## Calculated shear modulus, density and minimum optical phonon frequency of crystals of space group Fmmm

The table lists the shear modulus, density and minimum optical phonon frequency of 9 crystals of space group Fmmm. All values were calculated with PET-OMAD-S in UPET.

| crystal | shear modulus (GPa) | density (g/cm³) | min. optical phonon at Γ (cm⁻¹) |
|---|---|---|---|
| TaNbSi | 74.08 | 10.50 | 89.99 |
| NbW2Si6 | 148.02 | 8.47 | 134.88 |
| Pt6Si2Ge | 49.25 | 15.33 | 52.88 |
| AlW6 | 102.10 | 17.26 | -49.62 |
| TiMoSi | 96.19 | 6.55 | 160.69 |
| NbW2Mo2Si10 | 153.48 | 7.64 | 101.08 |
| HfMoSi | 95.37 | 10.55 | 114.72 |
| Ta2Ag | 42.47 | 15.11 | 62.15 |
| ZrMoSi | 93.81 | 7.41 | 137.32 |

The density ranges from 6.55 g/cm³ for TiMoSi to 17.26 g/cm³ for AlW6. There is a trend. A higher minimum optical phonon frequency tends to go with a lower density. Not every pair follows the trend. Take NbW2Si6 and NbW2Mo2Si10, with a minimum optical phonon frequency of 134.88 cm⁻¹ and 101.08 cm⁻¹. The density values are 8.47 g/cm³ and 7.64 g/cm³. So the density of NbW2Si6 is higher, against the trend. Take the 4 crystals that contain molybdenum. Their density is 8.04 g/cm³ on average. The remaining crystals average 13.33 g/cm³. Going down the group in TiMoSi 6.55 g/cm³, ZrMoSi 7.41 g/cm³, HfMoSi 10.55 g/cm³, the density rises step by step.

Some entries in the table carry a minus sign. These are imaginary frequencies, written as negative numbers. We conclude that the structure is not stable in this form.